### Calculated band gap, mean nearest-neighbour distance and density for crystals that contain scandium

For 12 crystals that contain scandium, the band gap, mean nearest-neighbour distance and density were calculated with r2SCAN using the unnamed plane-wave code, and the results are collected in the table. The column for mean atomic mass was filled in from the formulas, not from the calculations.

| crystal | structure | mean atomic mass (u) | band gap (eV) | mean nearest-neighbour distance (Å) | density (g/cm³) |
|---|---|---|---|---|---|
| ScNiGe | P-62m | 59 | 0.0 | 2.5598 | 6.38 |
| ScAl2InN4 | Pmmm | 34 | 2.5 | 2.1593 | 5.40 |
| ScAl2Ga3N6 | P3m1 | 33 | 3.1 | 1.9333 | 4.70 |
| Y2ScInN4 | R-3m | 49 | 1.2 | 2.3519 | 6.14 |
| ScAlO3 | R-3c | 24 | 4.5 | 1.9111 | 4.23 |
| Sc8P3I3 | C2/m | 60 | 0.0 | 2.6926 | 4.16 |
| LiSc | P4/nmm | 26 | 0.0 | 3.1177 | 1.86 |
| Sc4Zn2CuIr | R-3m | 71 | 0.0 | 2.8156 | 6.71 |
| Sc2AlCu | P4/mmm | 45 | 0.0 | 2.8792 | 4.08 |
| YSc4N5 | I4/mmm | 34 | 0.3 | 2.2220 | 4.65 |
| Sc4Co7Ge6 | Im-3m | 60 | 0.0 | 2.4930 | 7.24 |
| Sc2O3 | Ia-3 | 28 | 4.4 | 2.0863 | 3.85 |

The mean nearest-neighbour distance ranged from 1.9111 Å for ScAlO3 to 3.1177 Å for LiSc, so these two crystals had the smallest and the largest mean nearest-neighbour distance in the set. On the whole, the band gap was smaller where the mean nearest-neighbour distance was larger, although the tendency was not strict. Comparing Y2ScInN4 with YSc4N5 went against the tendency: the mean nearest-neighbour distance of Y2ScInN4 was larger (2.3519 Å against 2.2220 Å), yet its band gap was larger (1.2 eV against 0.3 eV).